## Point defects in crystals that contain zinc: maximum shift of a host atom and defect formation energy

Listed are 17 point defects in crystals that contain zinc. For each, maximum shift of a host atom and defect formation energy were calculated with SevenNet-0, using SevenNet.

```
crystal      crystal structure                                                                         defect  max. shift of a host atom (Å)  defect formation energy (eV)
MgZnSnO4                  Imma                                            Zn-on-Mg antisite, cell of 28 atoms                           0.01                           2.5
ZnO                  rock salt                                                    O vacancy, cell of 53 atoms                           0.07                           4.5
Zn2SeS                     R3m                                             Se-on-S antisite, cell of 28 atoms                           0.08                           0.2
ZnNi2Cu                Heusler                                                   Ni vacancy, cell of 31 atoms                           0.10                           0.6
Mg2ZnO3                  P-3m1                            O vacancy (next to 3 Mg and 3 Zn), cell of 23 atoms                           0.12                           5.7
ZnSe                  wurtzite                                              Zn interstitial, cell of 37 atoms                           0.13                           2.9
ZnGaTlO4                   R3m                                            Tl-on-Ga antisite, cell of 28 atoms                           0.20                           3.6
ZnSiN2                     R3m  Zn-on-Si antisite, −1.2% biaxial strain in the (0001) plane, cell of 28 atoms                           0.23                           2.5
ZnAl3GaCdO8                R3m                                            Cd-on-Al antisite, cell of 28 atoms                           0.33                           7.0
Zn3Cd2Se4S                 R3m                                    Cd vacancy (next to 4 Se), cell of 29 atoms                           0.34                           2.3
ZnCuO2                    P3m1                            O vacancy (next to 1 Cu and 3 Zn), cell of 35 atoms                           0.39                           2.7
ZnCd5Te3Se3                 Cm                                     Cd vacancy (site 1 of 5), cell of 35 atoms                           0.44                           1.8
ZnCdO2                    P3m1                                     Cd vacancy (site 1 of 3), cell of 35 atoms                           0.45                           4.1
HfZn2GeO6                   R3                                                   Hf vacancy, cell of 39 atoms                           0.48                          14.5
MgZn2O3                   P3m1                                     Mg vacancy (site 2 of 2), cell of 35 atoms                           0.49                           7.9
MgZn5O6                     Cm                                               H interstitial, cell of 25 atoms                           0.65                           1.4
ZnCdTe2                   P3m1                                              Te interstitial, cell of 37 atoms                           1.46                           1.0
```

Defect formation energy and maximum shift of a host atom show no clear relation in this table. The 10 crystals that contain oxygen have a mean defect formation energy of 5.4 eV. For the others, the mean is 1.6 eV. The highest defect formation energy in the table is that of the Hf vacancy in HfZn2GeO6 (14.5 eV), the lowest that of the Se-on-S antisite in Zn2SeS (0.2 eV).

The defect energies assume neutral defects and exchange of atoms with the pure elements.